**Crystals of space group I-4: volume per atom and density**

The volume per atom and density given here for 17 crystals of space group I-4 are calculated values (PBE, VASP 6.6.1). Unlike the other columns, the mean atomic mass was derived from the formula.

| crystal | volume per atom (Å³) | mean atomic mass (u) | density (g/cm³) |
|---|---|---|---|
| BPO4 | 11.02 | 17.63 | 2.7 |
| Be2SeO4 | 10.35 | 23.00 | 3.7 |
| P4C | 16.93 | 27.18 | 2.7 |
| MgAlPS4 | 23.05 | 30.07 | 2.2 |
| BeTeS4 | 24.73 | 44.14 | 3.0 |
| Si2Ge3 | 22.26 | 54.81 | 4.1 |
| Cu2ZnSnS4 | 20.47 | 54.93 | 4.5 |
| Ga6H | 16.95 | 59.91 | 5.9 |
| Al2CuSe4 | 24.12 | 61.91 | 4.3 |
| BeGa2Se4 | 23.04 | 66.33 | 4.8 |
| Cu2ZnSnSe4 | 23.93 | 78.38 | 5.4 |
| Ga2SnSe4 | 27.63 | 82.01 | 4.9 |
| Al2GaTe4 | 33.83 | 90.58 | 4.4 |
| Ag2HgSiSe4 | 26.71 | 95.04 | 5.9 |
| CdAg2SiTe4 | 32.41 | 108.33 | 5.6 |
| ZnRu2Te4 | 28.68 | 111.13 | 6.4 |
| ZnIn2Te4 | 35.15 | 115.06 | 5.4 |

Among the listed crystals, the density is highest for ZnRu2Te4 (6.4 g/cm³) and lowest for MgAlPS4 (2.2 g/cm³). The density tends to increase with the mean atomic mass: crystals whose mean atomic mass is higher mostly have a higher density. Compared with Ga6H, Al2GaTe4 has a higher mean atomic mass (90.58 u against 59.91 u) and nevertheless a lower density (4.4 g/cm³ against 5.9 g/cm³). The heavier atoms of Al2GaTe4 do not make it denser than Ga6H, because its volume per atom of 33.83 Å³ is sufficiently larger than the 16.95 Å³ of Ga6H.